## Table of transverse speed of sound and shear modulus for crystals that contain iron

The table lists the transverse speed of sound and shear modulus of 11 crystals that contain iron, calculated with SevenNet-l3i5 in SevenNet. Of the listed quantities, the mean atomic mass is the one that does not depend on the calculations, since the formula determines it.

```json
[
  {"crystal": "Fe2SnPb3 (Fmm2)", "transverse speed of sound (km/s)": 1.2, "mean atomic mass (u)": 142.00, "shear modulus (GPa)": 16},
  {"crystal": "TaFe2W (Heusler)", "transverse speed of sound (km/s)": 1.4, "mean atomic mass (u)": 119.12, "shear modulus (GPa)": 28},
  {"crystal": "FePdSn2 (P6/mmm)", "transverse speed of sound (km/s)": 1.8, "mean atomic mass (u)": 99.92, "shear modulus (GPa)": 27},
  {"crystal": "Fe2Co5NiPt8 (I-42m)", "transverse speed of sound (km/s)": 1.8, "mean atomic mass (u)": 126.61, "shear modulus (GPa)": 52},
  {"crystal": "Fe3Ni3Pt2 (P-4m2)", "transverse speed of sound (km/s)": 2.0, "mean atomic mass (u)": 91.72, "shear modulus (GPa)": 51},
  {"crystal": "Y2AlFe2Sb (Amm2)", "transverse speed of sound (km/s)": 2.6, "mean atomic mass (u)": 73.04, "shear modulus (GPa)": 39},
  {"crystal": "MnFe2Ni7Pd2 (Pmm2)", "transverse speed of sound (km/s)": 2.6, "mean atomic mass (u)": 65.86, "shear modulus (GPa)": 62},
  {"crystal": "FeTeS (Pmn2_1)", "transverse speed of sound (km/s)": 2.7, "mean atomic mass (u)": 71.83, "shear modulus (GPa)": 50},
  {"crystal": "VAlFe2 (Heusler)", "transverse speed of sound (km/s)": 2.8, "mean atomic mass (u)": 47.40, "shear modulus (GPa)": 54},
  {"crystal": "Al3FeCo2Ni2 (I4mm)", "transverse speed of sound (km/s)": 3.0, "mean atomic mass (u)": 46.51, "shear modulus (GPa)": 57},
  {"crystal": "Fe2CoNi2 (P4/m)", "transverse speed of sound (km/s)": 3.0, "mean atomic mass (u)": 57.60, "shear modulus (GPa)": 75}
]
```

On the whole, the shear modulus and the transverse speed of sound rise together: where the shear modulus is higher, the transverse speed of sound is mostly higher too. The trend does not hold for Fe2Co5NiPt8 and Y2AlFe2Sb. Although Fe2Co5NiPt8 has the higher shear modulus, 52 GPa compared with 39 GPa, its transverse speed of sound of 1.8 km/s is lower than that of Y2AlFe2Sb, 2.6 km/s. If we take only the 5 crystals that contain nickel, the mean shear modulus is 59 GPa. The crystals outside this group give a mean of 36 GPa.